## Calculated quasiparticle mass enhancement and maximum lasting d-shell moment for crystals that contain niobium

Using w2dynamics and PBEsol+DMFT, the quasiparticle mass enhancement and maximum lasting d-shell moment were calculated for 10 crystals that contain niobium, as listed in the table below. The structures used here come from an earlier relaxation with r2SCAN. The calculations assume a paramagnet at 600 K. Keep in mind that the mean atomic mass comes straight from the formula, not from the calculations.

| crystal | structure | mass enhancement | mean atomic mass (u) | max. lasting moment of a d shell (μB) |
|---|---|---|---|---|
| HfNbO4 | P-42_1m | 1.97 | 55.90 | 0.7 |
| Ba2HfNbO6 | Fm-3m | 1.43 | 64.21 | 0.4 |
| NbPt | CsCl type | 1.16 | 143.99 | 0.3 |
| Nb4O5 | P4_2/nmc | 1.14 | 50.18 | 0.1 |
| ZrHf2NbN4 | P4/mmm | 1.06 | 74.64 | 0.1 |
| Hf2NbN | Cmmm | 1.06 | 115.97 | 0.1 |
| ZrNb3C4 | Cmmm | 1.05 | 52.25 | 0.1 |
| TaNbCN | Pmm2 | 1.05 | 74.97 | 0.1 |
| Nb3W5 | Im-3m | 1.02 | 149.74 | 0.0 |
| Hf5NbC3 | P31m | 1.02 | 113.49 | 0.1 |

The maximum lasting d-shell moment mostly rises along with the quasiparticle mass enhancement. On average, the quasiparticle mass enhancement comes to 1.51 for the 3 crystals that contain oxygen and to 1.06 for the remaining ones.

Calculations of this type leave open whether every one of these crystals can be made, and some have only ever existed on paper.